**Crystals with the spinel structure that contain oxygen: minimum direct gaps**

Using WC in FLEUR, minimum direct gaps were calculated for 6 crystals with the spinel structure that contain oxygen, and the table gives the results. All structures come from an earlier relaxation with PBEsol, a different method. The mean atomic mass is not a result of the calculations but follows directly from the formula.

```
crystal  minimum direct gap (eV)  mean atomic mass (u)
ZnIn2O4                      1.3                  51.3
ZnGa2O4                      2.7                  38.4
Sc2ZnO4                      3.0                  31.3
Mg2GeO4                      3.2                  26.5
ZnAl2O4                      4.0                  26.2
Mg2SiO4                      5.0                  20.1
```

Mg2SiO4 shows the largest minimum direct gap here (5.0 eV), ZnIn2O4 the smallest (1.3 eV). Ranking the crystals by minimum direct gap gives the opposite sequence to ranking them by mean atomic mass, with no exception.